# Films with (001) faces: density of states near the Fermi level and work function

Each row of the table is one of 6 films with (001) faces. The columns give the density of states near the Fermi level and work function. These are results of revPBE calculations in Quantum ESPRESSO. Structure relaxation was done separately, with PBEsol.

```
crystal         crystal structure                     film  DOS within 0.2 eV of the Fermi level (states/eV per atom)  work function (eV)
Y(001)                        fcc                    9.9 Å                                                        2.0                2.68
VC(001)                 rock salt                   10.3 Å                                                        0.6                4.07
Au5Pd3Pt2(001)                  –  12 Å, Pt at the surface                                                        0.8                5.37
TiSi2(001)                   Cmcm                    8.9 Å                                                        0.3                4.37
ReMo2(001)                   Fmmm                   19.9 Å                                                        1.0                4.60
Ni(001)                       fcc                    5.2 Å                                                        1.6                4.77
```

Au5Pd3Pt2(001) has the largest work function, with 5.37 eV. Y(001) has the smallest, with 2.68 eV. There is no clear link between the work function and the density of states near the Fermi level in this set.